**Results for point defects in crystals that contain aluminium: change in volume per atom, distance to the site's neighbours and substitution energy**

For each of 12 point defects in crystals that contain aluminium, the table gives the change in volume per atom, distance to the site's neighbours and substitution energy as calculated with PET-OMat-S in UPET.

```
crystal	crystal structure	defect	change in volume (%)	mean distance to neighbours (Å)	substitution energy (eV)
AlCuO2	R-3m	Cd-doped, cell of 28 atoms	5.9	2.23	6.076
Al4CoNi3	Im-3m	B-doped, cell of 32 atoms	-2.0	2.32	2.228
MgZnAl4S8	F-43m	Ni-doped, cell of 28 atoms	-0.7	2.39	2.581
Al4Ni3Rh	P4/mmm	Mn-doped, cell of 32 atoms	0.2	2.48	0.891
Al4GaAs5	R3m	S-doped, cell of 30 atoms	-0.6	2.49	-0.215
Al2AsP	R3m	Cd-doped, cell of 32 atoms	1.4	2.59	1.496
VMn2Al	Heusler	In-doped, cell of 32 atoms	1.9	2.60	1.943
Al2CoAg	P4/mmm	Sn-doped, cell of 32 atoms	2.4	2.62	1.324
Al3NiPt	Cm	Zn-doped, −0.5% biaxial strain in the (11-20) plane, cell of 30 atoms	0.0	2.77	0.828
Li5Al4	P-3m1	Fe-doped, cell of 36 atoms	-1.6	2.83	0.978
Li9Al4	C2/m	Si-doped, cell of 26 atoms	-2.1	2.90	-0.288
Mg4AlSb	R-3m	Ag-doped, cell of 24 atoms	-0.8	3.14	-0.111
```

The distance to the site's neighbours is largest for Ag-doped Mg4AlSb (3.14 Å) and smallest for Cd-doped AlCuO2 (2.23 Å). Where the distance to the site's neighbours is larger, the substitution energy is mostly lower. An exception to this is Fe-doped Li5Al4. Its distance to the site's neighbours (2.83 Å) is larger than that of S-doped Al4GaAs5 (2.49 Å), yet its substitution energy (0.978 eV) is higher than the -0.215 eV of S-doped Al4GaAs5.

For the neutral defects listed, the energies are given for atoms exchanged with the pure elements.